Below: formation energy and mean nearest-neighbour distance for 10 crystals of space group C2/m, as calculated with PBEsol in VASP 6.6.1.

```
crystal	formation energy (eV/atom)	mean nearest-neighbour distance (Å)
ScB2N3	-1.07	1.565
Cu2AgSn2	0.06	2.638
Zn2SeS	-0.47	2.510
Co5Pd3	0.09	2.507
Sc2AlAg3O6	-2.23	1.992
TaNb4N5	-1.20	2.155
BaSnP2O8	-2.47	1.684
Hf6CN5	-1.85	2.239
HfTa2W2C5	-0.44	2.178
In4Cu	0.08	2.869
```

Of the crystals in the table, Co5Pd3 had the highest formation energy (0.09 eV/atom) and BaSnP2O8 the lowest formation energy (-2.47 eV/atom). The table showed a tendency for the mean nearest-neighbour distance to be larger in crystals whose formation energy was higher. ScB2N3 and Sc2AlAg3O6 were one exception. Although ScB2N3 had the higher formation energy (-1.07 eV/atom, against -2.23 eV/atom for Sc2AlAg3O6), its mean nearest-neighbour distance of 1.565 Å was smaller than the 1.992 Å of Sc2AlAg3O6.